Densities of states near the Fermi level across crystals that contain vanadium

Here we have 17 crystals that contain vanadium, and the table gives their densities of states near the Fermi level as we calculate them with LDA in CP2K. We don't relax the structures in these runs. That step uses PBE, a different method, and happens first. We don't compute the mean atomic mass. It follows directly from the chemical formula.

| crystal | structure | mean atomic mass (u) | DOS within 0.2 eV of the Fermi level (states/eV per atom) |
|---|---|---|---|
| VMoN2 | P6_3/mmc | 43.73 | 0.301 |
| V3B2 | P4/mbm | 34.89 | 0.363 |
| TiVSi2Ge2 | F222 | 50.04 | 0.369 |
| VN | P6_3/mmc | 32.47 | 0.385 |
| VB2 | P6/mmm | 24.19 | 0.414 |
| Ca2VAsO6 | I4/m | 30.20 | 0.440 |
| ScVGe4 | F222 | 64.40 | 0.454 |
| Ca2VSbO6 | I4/m | 34.89 | 0.487 |
| VN | NiAs type | 32.47 | 0.497 |
| TiVO4 | I-4m2 | 27.13 | 0.536 |
| VO2 | rutile | 27.65 | 0.538 |
| VO2 | P4_2/mnm | 27.65 | 0.540 |
| Sc3V3Tl2C2 | P-4m2 | 72.05 | 0.618 |
| V2Mn | CdI2 type | 52.27 | 0.751 |
| TiVCrN3 | P3m1 | 32.14 | 0.943 |
| V2Cl | C222 | 45.78 | 1.051 |
| VCrO3 | R32 | 30.19 | 1.537 |

Of all these crystals, VMoN2 shows the lowest density of states near the Fermi level at 0.301 states/eV per atom, while VCrO3 reaches 1.537 states/eV per atom, the highest density of states near the Fermi level here. We find no clear link between density of states near the Fermi level and mean atomic mass across this table.